Films that contain platinum: maximum atomic spin moment and density of states near the Fermi level

The table below lists the maximum atomic spin moment and density of states near the Fermi level of 9 films that contain platinum. All values were calculated with r2SCAN in the unnamed plane-wave code.

```
crystal          crystal structure                     film  max. spin moment of an atom (μB)  DOS within 0.2 eV of the Fermi level (states/eV per atom)
VPt3(111)               Cu3Au type                    9.1 Å                               1.8                                                      0.998
Ni4PdPt2(11-20)                R3m                    5.3 Å                               1.3                                                      0.677
Co3Ni2Pt(001)             I4_1/amd                    5.3 Å                               2.2                                                      0.874
Ga3CoPt2(001)                    –   8 Å, Co at the surface                               1.7                                                      0.334
Fe3Pt(311)              Cu3Au type                    4.4 Å                               3.3                                                      0.731
Fe2Co3Pt15(111)                  –  11 Å, Fe at the surface                               3.5                                                      0.828
GdPt3(111)              Cu3Au type                    4.7 Å                               7.0                                                      1.011
Al5Co4Pt(110)               P4/mmm                    4.0 Å                               1.6                                                      0.543
Fe2Co3Pt(100)                    –   8 Å, Pt at the surface                               3.1                                                      0.689
```

GdPt3(111) came out with the highest density of states near the Fermi level, 1.011 states/eV per atom, and Ga3CoPt2(001) with the lowest density of states near the Fermi level, 0.334 states/eV per atom. I found that a higher density of states near the Fermi level usually went together with a larger maximum atomic spin moment. VPt3(111) and Fe3Pt(311) went against this. With 0.998 states/eV per atom, VPt3(111) had a higher density of states near the Fermi level than Fe3Pt(311), which had 0.731 states/eV per atom. Even so, the maximum atomic spin moment of VPt3(111), 1.8 μB, was smaller than that of Fe3Pt(311), 3.3 μB.